The table lists the band gap and surface energy of 10 films that contain sodium, calculated with PBEsol in Quantum ESPRESSO 7.5.

| crystal | crystal structure | film | band gap (eV) | surface energy (J/m²) |
|---|---|---|---|---|
| NaBi3(0001) | P6_3/mmc | 5.6 Å | 0.00 | 0.3 |
| NaBr(110) | rock salt | 8.4 Å | 3.71 | 0.3 |
| NaAgO(110) | half-Heusler | 9.9 Å | 0.00 | 0.2 |
| NaAgH2F4(010) | C2/m | 7.0 Å | 2.80 | 0.2 |
| KNaI2(11-20) | R-3m | 9.4 Å | 3.43 | 0.2 |
| Na3Li3I2Cl4(110) | P2/m | 3.5 Å | 3.79 | 0.3 |
| NaZnSb(100) | P4/nmm | 8.8 Å | 0.16 | 0.4 |
| NaNO2(100) | Imm2 | 5.3 Å | 2.22 | 0.2 |
| Na2CdFeAs2(001) | P-4m2 | 14.4 Å | 0.00 | 0.2 |
| Na2PS3(110) | C2/m | 5.6 Å | 2.92 | 0.2 |

Ordering the crystals by surface energy does not produce a recognizable trend in the band gap.